# Estimated Vickers hardness, longitudinal speed of sound and mean nearest-neighbour distance for crystals that contain gallium

We calculated estimated Vickers hardness, longitudinal speed of sound and mean nearest-neighbour distance for 11 crystals that contain gallium. The method was PET-OMat-S. The program was UPET. The results are listed below.

\begin{tabular}{lrrr}
\hline
crystal & estimated Vickers hardness (GPa) & longitudinal speed of sound (km/s) & mean nearest-neighbour distance (Å) \\
\hline
Ga3In5Sb8 (I-4m2) & 3.0 & 3.468 & 2.763 \\
GaIn5As6 (Cm) & 4.0 & 4.018 & 2.601 \\
AlGa3Sb2As2 (Fmm2) & 5.0 & 4.455 & 2.560 \\
Al4Ga2Sb3AsP2 (Pm) & 5.0 & 5.016 & 2.503 \\
Al3Ga3In2As8 (C2) & 5.1 & 4.737 & 2.505 \\
AlGa2As3 (Pm) & 5.9 & 5.000 & 2.486 \\
Al3GaIn2P6 (Cm) & 6.0 & 6.007 & 2.408 \\
Ga4AsP3 (Cm) & 6.9 & 5.559 & 2.396 \\
Ga2InN3 (Imm2) & 12.8 & 6.441 & 1.999 \\
Al2Ga3InN6 (R3) & 15.4 & 7.513 & 1.944 \\
GaAl3N4 (P-43m) & 18.0 & 9.376 & 1.914 \\
\hline
\end{tabular}

The mean nearest-neighbour distance ranges from 1.914 Å for GaAl3N4 to 2.763 Å for Ga3In5Sb8. A larger mean nearest-neighbour distance tends to go with a lower estimated Vickers hardness. Compare Al3Ga3In2As8 with Al4Ga2Sb3AsP2. The mean nearest-neighbour distance of Al3Ga3In2As8, 2.505 Å, is larger than the 2.503 Å of Al4Ga2Sb3AsP2. The estimated Vickers hardness of Al3Ga3In2As8, 5.1 GPa, is higher than the 5.0 GPa of Al4Ga2Sb3AsP2. This goes against the tendency.